For 9 crystals that contain indium, the table gives the volume per atom and density of states near the Fermi level as calculated with PBEsol. The calculations were run in Quantum ESPRESSO.

| crystal | volume per atom (Å³) | DOS within 0.2 eV of the Fermi level (states/eV per atom) |
|---|---|---|
| In5Te3S2 (I4/mmm) | 26.43 | 0.392 |
| In3Ag2 (P-3m1) | 22.19 | 0.393 |
| InAgSe2 (P4/nmm) | 21.86 | 0.287 |
| InAg (Cmmm) | 20.04 | 0.282 |
| In3PN2 (P3m1) | 18.27 | 0.123 |
| In2Ni3Sb2 (C2/m) | 17.64 | 0.421 |
| InCu (P4/nmm) | 17.40 | 0.381 |
| ZrInCu2 (Heusler) | 15.90 | 0.328 |
| Mn2InB2 (Cmmm) | 10.16 | 0.728 |

For these crystals, the volume per atom does not follow the density of states near the Fermi level in any clear way.